## Results for crystals that contain bismuth: birefringence and shear modulus

Below are birefringence and shear modulus for 10 crystals that contain bismuth. All numbers come from our own PBE+D3(BJ) calculations in VASP.

```json
[
  {"crystal": "BiSbI3Cl3 (P3)", "birefringence, extraordinary less ordinary index": -0.4261, "shear modulus (GPa)": 5.6},
  {"crystal": "BiI3 (P-31m)", "birefringence, extraordinary less ordinary index": -0.3351, "shear modulus (GPa)": 6.1},
  {"crystal": "BiSbI6 (R3)", "birefringence, extraordinary less ordinary index": -0.2937, "shear modulus (GPa)": 7.0},
  {"crystal": "BiAsF10 (P4/m)", "birefringence, extraordinary less ordinary index": 0.0762, "shear modulus (GPa)": 14.0},
  {"crystal": "BiF5 (I4/m)", "birefringence, extraordinary less ordinary index": 0.0513, "shear modulus (GPa)": 15.0},
  {"crystal": "Bi2IBrO2 (P4mm)", "birefringence, extraordinary less ordinary index": -0.4328, "shear modulus (GPa)": 23.6},
  {"crystal": "BiBrO (P4/nmm)", "birefringence, extraordinary less ordinary index": -0.3821, "shear modulus (GPa)": 25.6},
  {"crystal": "Bi4Br3ClO4 (I4mm)", "birefringence, extraordinary less ordinary index": -0.3568, "shear modulus (GPa)": 26.6},
  {"crystal": "Bi4BrCl3O4 (I4mm)", "birefringence, extraordinary less ordinary index": -0.3027, "shear modulus (GPa)": 29.3},
  {"crystal": "BiClO (P4/nmm)", "birefringence, extraordinary less ordinary index": -0.2756, "shear modulus (GPa)": 31.5}
]
```

The shear modulus and the birefringence vary here without any clear connection.